Mean nearest-neighbour distance, electron affinity, surface energy and ionisation energy computed for a set of films with (110) faces that contain oxygen

The values of mean nearest-neighbour distance, electron affinity, surface energy and ionisation energy shown here for 10 films with (110) faces that contain oxygen were obtained from calculations with r2SCAN, run in the unnamed plane-wave code.

| crystal | crystal structure | film | mean nearest-neighbour distance (Å) | electron affinity (eV) | surface energy (J/m²) | ionisation energy (eV) |
|---|---|---|---|---|---|---|
| ZnMoO4(110) | P2/c | 10.8 Å | 1.8204 | 5.7 | 0.67 | 8.369 |
| TiO2(110) | Pbcn | 10.5 Å | 1.8478 | 4.6 | 1.12 | 7.600 |
| IrO2(110) | Pa-3 | 3.4 Å | 1.8926 | 5.0 | 2.01 | 5.057 |
| SnO2(110) | Pbcn | 3.7 Å | 1.9697 | 5.7 | 1.31 | 8.002 |
| NbBiO4(110) | Cmc2_1 | 7.6 Å | 1.9719 | 4.1 | 0.51 | 7.015 |
| HfO2(110) | P4_2/mnm | 6.9 Å | 1.9866 | 3.2 | 0.99 | 7.795 |
| SnPbO3(110) | Cmcm | 12.4 Å | 2.1016 | 3.4 | 0.91 | 5.607 |
| Sr2SnO4(110) | Cmce | 5.2 Å | 2.1211 | 1.9 | 1.21 | 4.625 |
| LaSO(110) | Cmce | 10.7 Å | 2.2203 | 1.6 | 0.97 | 3.810 |
| Ba3ZnN2O(110) | P4/mmm | 8.6 Å | 2.2665 | 1.6 | 0.43 | 2.410 |

The highest ionisation energy in the table belongs to ZnMoO4(110) (8.369 eV), the lowest to Ba3ZnN2O(110) (2.410 eV). There is a general tendency for a larger electron affinity to go with a higher ionisation energy. The comparison of IrO2(110) with HfO2(110) runs against the tendency: the electron affinity of IrO2(110) is larger (5.0 eV against 3.2 eV), whereas its ionisation energy is lower (5.057 eV against 7.795 eV).